Each row of the table belongs to one of 10 films with (10-10) faces and shows its ionisation energy and band gap, as VASP 6.6.1 calculates them with SCAN. A relaxation with PBEsol precedes these calculations and supplies the structures.

```
crystal,crystal structure,film,ionisation energy (eV),band gap (eV)
CdPbS2(10-10),R-3m,3.5 Å,4.463,0.8
SiGe(10-10),wurtzite,"6.8 Å, H-capped",4.755,1.3
Al5GaSeC3S2(10-10),–,"10 Å, Ga at the surface",5.155,1.7
SiC(10-10),P6_3mc,"10.7 Å, H-capped",5.205,2.9
BP(10-10),wurtzite,11.0 Å,5.235,0.8
Al6SbAs5(10-10),P31m,18.3 Å,5.366,1.6
AlSb(10-10),wurtzite,3.8 Å,5.411,2.1
AlAs(10-10),wurtzite,6.9 Å,5.638,1.8
AlN(10-10),wurtzite,13.5 Å,5.879,3.1
LiIO3(10-10),P6_3,9.4 Å,6.804,4.2
```

The lowest ionisation energy belongs to CdPbS2(10-10) (4.463 eV), the highest ionisation energy to LiIO3(10-10) (6.804 eV). When we move to crystals whose ionisation energy is higher, the band gap mostly becomes larger too. BP(10-10) runs against this tendency: its ionisation energy is higher than that of Al5GaSeC3S2(10-10) (5.235 eV against 5.155 eV), yet its band gap is smaller (0.8 eV against 1.7 eV).